## Calculated lattice parameter a, density and formation energy of crystals of space group P-4 that contain nitrogen

Using MACE with MACE-MPA-0, the lattice parameter a, density and formation energy were computed for 6 crystals of space group P-4 that contain nitrogen. The table below summarises the results.

```
crystal	a (Å)	density (g/cm³)	formation energy (eV/atom)
Al5Ga3N8	4.45	4.294	-1.106
Al4Ga3InN8	4.53	4.867	-0.902
Al3Ga3In2N8	4.60	5.372	-0.690
ScGaN2O8	4.71	2.967	-1.038
AlGa3In4N8	4.77	6.190	-0.324
Ga3In5N8	4.87	6.496	-0.145
```

- The largest lattice parameter a in the table was that of Ga3In5N8 (4.87 Å), and the smallest was that of Al5Ga3N8 (4.45 Å).
- On the whole, where the lattice parameter a was larger, the formation energy was higher too.
- This tendency did not hold for ScGaN2O8 and Al4Ga3InN8. Although ScGaN2O8 had the larger lattice parameter a (4.71 Å against 4.53 Å), its formation energy of -1.038 eV/atom was lower than the -0.902 eV/atom of Al4Ga3InN8.